# Computed density of states near the Fermi level and maximum atomic spin moment for a set of crystals that contain osmium

The following table lists 7 crystals that contain osmium together with their density of states near the Fermi level and maximum atomic spin moment, values that were obtained from PBE calculations carried out in CP2K. The calculations start from crystal structures that had already been relaxed with PBEsol.

\begin{tabular}{lrr}
\hline
crystal & DOS within 0.2 eV of the Fermi level (states/eV per atom) & max. spin moment of an atom (μB) \\
\hline
Mg4OsN4 (P-43m) & 0.513 & 1.11 \\
Sr2MgOsO6 (Fm-3m) & 0.351 & 1.27 \\
Tl2OsBr3Cl3 (Fmm2) & 0.489 & 1.40 \\
K2OsBr3Cl3 (Fmm2) & 0.525 & 1.46 \\
Na2OsBr3Cl3 (Fmm2) & 0.504 & 1.46 \\
Cs2OsBr3Cl3 (Fmm2) & 0.643 & 1.47 \\
Rb2OsBr3Cl3 (Fmm2) & 0.571 & 1.47 \\
\hline
\end{tabular}

The density of states near the Fermi level and the maximum atomic spin moment broadly move together in this set, so that crystals with a higher density of states near the Fermi level mostly show a larger maximum atomic spin moment as well. An exception can be seen in Mg4OsN4 compared with Tl2OsBr3Cl3, since Mg4OsN4 has a higher density of states near the Fermi level (0.513 states/eV per atom as opposed to 0.489 states/eV per atom) but a smaller maximum atomic spin moment (1.11 μB as opposed to 1.40 μB). Of all the crystals listed, Cs2OsBr3Cl3 shows the highest density of states near the Fermi level (0.643 states/eV per atom), while the lowest density of states near the Fermi level belongs to Sr2MgOsO6 (0.351 states/eV per atom).